# Crystals of four elements: calculated mean nearest-neighbour distance and transverse speed of sound

For 10 crystals of four elements, the table gives the mean nearest-neighbour distance and transverse speed of sound as we calculate them with PET-OMat-S, using UPET.

| crystal | mean nearest-neighbour distance (Å) | transverse speed of sound (km/s) |
|---|---|---|
| VMoSi2C4 (P3m1) | 1.917 | 4.252 |
| HfSi4GeN8 (I-4) | 1.776 | 4.147 |
| TiCo6Si3Ge3 (P3m1) | 2.392 | 3.933 |
| Sc2FeRuO6 (R3) | 2.039 | 3.361 |
| TaVWC2 (R3m) | 2.121 | 3.302 |
| TaAl2W3Mo2 (C2) | 2.577 | 2.902 |
| HfVAsP (Imm2) | 2.524 | 2.834 |
| Mn3AuIrMo3 (Pm) | 2.528 | 2.701 |
| K4MgAsP (R3m) | 2.966 | 2.149 |
| PdPt5SiGe2 (Amm2) | 2.500 | 1.651 |

As a tendency, the table pairs a larger mean nearest-neighbour distance with a lower transverse speed of sound. TaAl2W3Mo2 and PdPt5SiGe2 go against this tendency: TaAl2W3Mo2 has the larger mean nearest-neighbour distance (2.577 Å against 2.500 Å), yet its transverse speed of sound is higher, 2.902 km/s against 1.651 km/s.

Calculations like these cannot tell whether every listed crystal can be made, and some exist only on paper.